# Point defects in crystals that contain gold, calculated change in volume per atom, distance to the site's neighbours and density of states near the Fermi level

Table lists 8 point defects in crystals that contain gold with change in volume per atom, distance to the site's neighbours and density of states near the Fermi level, calculated with PBE in SIESTA 5.4.2.

| crystal | crystal structure | defect | change in volume (%) | mean distance to neighbours (Å) | DOS within 0.4 eV of the Fermi level (states/eV per atom) |
|---|---|---|---|---|---|
| Li3Au | Fm-3m | Ni-doped, cell of 32 atoms | -1.4 | 2.643 | 0.34 |
| CuAuSn2 | P3m1 | 5.56% In | -0.3 | 2.791 | 0.34 |
| CuAu5Sn6 | P-3m1 | 20% Pd | -2.4 | 2.815 | 0.38 |
| LuInAu2 | Heusler | 12.5% Sc | -0.7 | 2.937 | 0.37 |
| Au | Cmcm | 3.12% Ag, +0.8% biaxial strain in the (11-20) plane | 0.0 | 2.958 | 0.29 |
| Au5Sn | R32 | In-doped, cell of 24 atoms | -0.3 | 2.971 | 0.30 |
| LaAuSn | P6_3mc | 8.33% Li, +1.2% biaxial strain in the (0001) plane | 0.0 | 3.066 | 0.23 |
| La2AuPt | Amm2 | 25% Sr | 0.8 | 3.182 | 0.74 |

La2AuPt with 25% Sr has the largest distance to the site's neighbours in the table, 3.182 Å. Ni-doped Li3Au has the smallest, 2.643 Å. In most rows a larger distance to the site's neighbours goes with a larger change in volume per atom. LuInAu2 with 12.5% Sc vs CuAuSn2 with 5.56% In: the distance to the site's neighbours of LuInAu2 with 12.5% Sc is larger (2.937 Å vs 2.791 Å), its change in volume per atom smaller (-0.7 % vs -0.3 %). Contrary to the trend.